Below: net spin moment per atom and mean nearest-neighbour distance for 17 crystals that contain cobalt, as calculated with PBE in VASP. These calculations did not show whether all of these crystals can be made. Some of them exist only on paper.

| crystal | net moment per atom (μB) | mean nearest-neighbour distance (Å) |
|---|---|---|
| LiCoPO4 (Pnma) | 0.43 | 1.6858 |
| Cr3FeCo2O8 (R-3m) | 1.14 | 1.9717 |
| LuMnCoO4 (R3m) | 0.98 | 1.9846 |
| CdCo2O3 (I-4m2) | 1.00 | 2.0126 |
| CoNiB (Ima2) | 0.20 | 2.1164 |
| V3Co2NiSi3 (P3m1) | 0.06 | 2.3361 |
| InCo4P (P-6m2) | 0.52 | 2.3828 |
| VMnFe2Co2Si2 (P-4m2) | 0.75 | 2.4231 |
| Al2Co5Pt (R-3m) | 0.87 | 2.4413 |
| LuCo4Ni (P-6m2) | 0.99 | 2.4811 |
| CoNi3Pt8 (Pm-3m) | 0.70 | 2.4970 |
| TaCo2 (cubic Laves) | 0.21 | 2.5126 |
| TiAlCoNi (P4mm) | 0.20 | 2.5292 |
| CoRh (C2/m) | 1.06 | 2.5461 |
| Co2Rh (Immm) | 1.43 | 2.5518 |
| CoNiCuPt (Pmmm) | 0.72 | 2.5953 |
| MnCoNiPd (Pmmm) | 1.50 | 2.6120 |

At the top of the range for net spin moment per atom stood MnCoNiPd with 1.50 μB, and at the bottom stood V3Co2NiSi3 with 0.06 μB. No clear tendency linked the net spin moment per atom to the mean nearest-neighbour distance among these crystals. LuCo4Ni and TaCo2 had nearly the same mean nearest-neighbour distance (2.4811 Å and 2.5126 Å) but clearly different values of net spin moment per atom (0.99 μB and 0.21 μB).